**Crystals of space group P-3m1: band gaps**

For 16 crystals of space group P-3m1 we computed the band gaps with LDA in ABINIT 10.8.3, and the results are collected in the table. We did not relax the structures with the same method. They had been relaxed with r2SCAN before these calculations. Unlike the other columns, the mean atomic mass needs no calculation. It follows from the formula.

\begin{tabular}{lrr}
\hline
crystal & mean atomic mass (u) & band gap (eV) \\
\hline
Ti2CN & 30.44 & 0.000 \\
Cu2Pt3 & 142.47 & 0.000 \\
TaCrAlC & 67.98 & 0.000 \\
Al3Cu2 & 41.61 & 0.000 \\
GaAu2BiO4 & 92.08 & 0.176 \\
YIn5N6 & 62.25 & 0.376 \\
YGa5N6 & 43.46 & 0.403 \\
GaAg2BiO4 & 69.80 & 0.493 \\
GaCu2BiO4 & 58.72 & 0.586 \\
K2PtC2 & 59.46 & 0.878 \\
Ti2CN4 & 23.40 & 0.903 \\
Cs2PtC2 & 96.98 & 1.182 \\
Na2AgI3 & 89.09 & 2.166 \\
K2AgI3 & 94.46 & 2.204 \\
Hf2CN4 & 60.72 & 2.438 \\
Cs2TiF6 & 47.52 & 5.002 \\
\hline
\end{tabular}

Taken side by side, the mean atomic mass and the band gap of these crystals scatter without a clear pattern. Along the series GaCu2BiO4 0.586 eV, GaAg2BiO4 0.493 eV, GaAu2BiO4 0.176 eV, only one element changes, moving down a group of the periodic table, and the band gap falls at each step.

Not all of these crystals need be possible to make. Calculations like these cannot settle that, and some of the structures exist only on paper.